For 9 crystals of two elements, minimum direct gaps were calculated with GPAW 26.7.0 at the WC level, and the results are collected below. Relaxation of the structures had been done with r2SCAN before this step. Only the mean atomic mass does not come from the calculations, since it follows directly from the formula.

<table>
<tr><th>crystal</th><th>structure</th><th>mean atomic mass (u)</th><th>minimum direct gap (eV)</th></tr>
<tr><td>BaO</td><td>P6_3/mmc</td><td>76.66</td><td>2.30</td></tr>
<tr><td>NaBr</td><td>rock salt</td><td>51.45</td><td>4.06</td></tr>
<tr><td>CsO</td><td>Immm</td><td>74.45</td><td>1.82</td></tr>
<tr><td>SnO2</td><td>rutile</td><td>50.24</td><td>0.96</td></tr>
<tr><td>Ta2O5</td><td>Pmmn</td><td>63.13</td><td>2.84</td></tr>
<tr><td>BP</td><td>zinc blende</td><td>20.89</td><td>3.45</td></tr>
<tr><td>IrP2</td><td>P2_1/c</td><td>84.72</td><td>1.49</td></tr>
<tr><td>MoN2</td><td>P6_3/mmc</td><td>41.32</td><td>1.24</td></tr>
<tr><td>Cs2Se</td><td>Fdd2</td><td>114.93</td><td>2.09</td></tr>
</table>

Here, mean atomic mass seems unrelated to minimum direct gap. Ranked by minimum direct gap, NaBr stands at the top with 4.06 eV and SnO2 at the bottom with 0.96 eV.